**Comparison of films with (110) faces that contain lithium by calculated work function, surface energy and density of states near the Fermi level**

Listed below are the work function, surface energy and density of states near the Fermi level of 6 films with (110) faces that contain lithium, as calculated with r2SCAN in the unnamed code.

```
crystal       crystal structure    film  work function (eV)  surface energy (J/m²)  DOS within 0.2 eV of the Fermi level (states/eV per atom)
LiNi2Sn(110)            Heusler   6.4 Å               4.140                    1.2                                                      0.540
LiAg(110)             CsCl type  11.1 Å               3.430                    0.7                                                      0.287
Li(110)                     fcc   7.6 Å               2.954                    0.5                                                      0.442
Li2PtSb(110)              F-43m   9.0 Å               4.059                    0.7                                                      0.272
LiGaAu(110)        half-Heusler  10.6 Å               3.544                    0.7                                                      0.415
Li2GaAu(110)              F-43m   6.5 Å               3.708                    0.9                                                      0.392
```

In most cases, the work function is larger where the surface energy is higher. One deviation is seen for Li2GaAu(110) compared with Li2PtSb(110): the surface energy is higher for Li2GaAu(110) (0.9 J/m²) than for Li2PtSb(110) (0.7 J/m²), whereas the work function of Li2GaAu(110) (3.708 eV) is smaller than that of Li2PtSb(110) (4.059 eV). The largest work function in the table is found for LiNi2Sn(110) (4.140 eV), and the smallest work function for Li(110) (2.954 eV).